**Computed densities of states near the Fermi level of crystals that contain chromium**

The table holds calculated densities of states near the Fermi level. It covers 11 crystals that contain chromium. The method is LDA, and the program is SIESTA. Before these calculations, all structures had been relaxed with PBEsol. Unlike the other columns, the mean atomic mass needs no calculation. It is fixed by the formula.

```
crystal    structure  DOS within 0.2 eV of the Fermi level (states/eV per atom)  mean atomic mass (u)
CrCo2CuO4       C2/m                                                      0.287                 37.18
MnCrO4          Cmmm                                                      0.445                 28.49
CrMoTe2C2       P2/m                                                      0.459                 71.19
TaCrMo2N4      P-6m2                                                      0.461                 60.11
Cr3P4           Immm                                                      0.555                 39.98
ZrCrCN           R3m                                                      0.635                 42.31
CrP             Pnma                                                      0.819                 41.48
CrB2          P6/mmm                                                      0.869                 24.54
CrFe4           C2/m                                                      0.966                 55.08
Cr4C3N         Pm-3m                                                      0.967                 32.25
TaNbCr4        F-43m                                                      1.103                 80.31
```

The density of states near the Fermi level ranges from 0.287 states/eV per atom for CrCo2CuO4 to 1.103 states/eV per atom for TaNbCr4. In this table, mean atomic mass and density of states near the Fermi level show no clear relation.